In the table that follows, 10 crystals of space group P2_1/c are listed together with their minimum direct gaps, as calculated with PBE0@PBE in GPAW 26.7.0. Relaxation of the crystal structures had been carried out with PBE before the present calculations were made. Unlike the other quantities, the mean atomic mass follows from the formula and is not a calculated result.

| crystal | minimum direct gap (eV) | mean atomic mass (u) |
|---|---|---|
| SnSiO4 | 4.4 | 35.13 |
| SnPS3 | 3.3 | 49.17 |
| Na2ZnS2 | 4.0 | 35.10 |
| HfSe2 | 2.4 | 112.14 |
| Rb2SrPbBr6 | 4.1 | 94.52 |
| LaAgTeSe | 2.0 | 113.34 |
| YNbO4 | 4.7 | 40.97 |
| HfS2 | 2.8 | 80.87 |
| TaNO | 4.2 | 70.32 |
| ZnGeN2 | 3.5 | 41.51 |

At one end of the range lies YNbO4, with a minimum direct gap of 4.7 eV, and at the other end lies LaAgTeSe, with a minimum direct gap of 2.0 eV. The mean atomic mass and the minimum direct gap are broadly related in the opposite sense, a higher mean atomic mass usually going with a smaller minimum direct gap. Comparison of Rb2SrPbBr6 with SnPS3 shows a departure from this pattern. The mean atomic mass of Rb2SrPbBr6 is higher (94.52 u compared with 49.17 u), whereas its minimum direct gap is larger (4.1 eV compared with 3.3 eV). For YNbO4 and ZnGeN2 the mean atomic mass is practically the same, 40.97 u against 41.51 u. The minimum direct gap, however, is 4.7 eV in the one case and 3.5 eV in the other.